Below are 9 crystals that contain lanthanum. Their maximum atomic spin moments come from TPSS calculations carried out in VASP. A relaxation with PBEsol preceded these calculations and fixed the structures. The mean atomic mass needs no calculation beyond the formula itself.

```
crystal           structure  max. spin moment of an atom (μB)  mean atomic mass (u)
La2AlRuO6            P4/mmm                               0.0                    50
LaFe4Sb12              Im-3                               0.3                   107
La2TiCoO6            P4/mmm                               0.8                    48
La2AlFeO6               R-3                               0.9                    46
La2ZrCoO6            P4/mmm                               0.9                    52
La2CoO4                Cmce                               1.2                    57
La2CoO4              I4/mmm                               1.3                    57
LaFeO3     cubic perovskite                               2.4                    49
LaFeO3                 Imma                               2.7                    49
```

Among these crystals, La2AlRuO6 has the smallest maximum atomic spin moment, 0.0 μB, while that of LaFeO3 (Imma) is largest, 2.7 μB. The mean atomic mass and the maximum atomic spin moment vary here without a clear connection.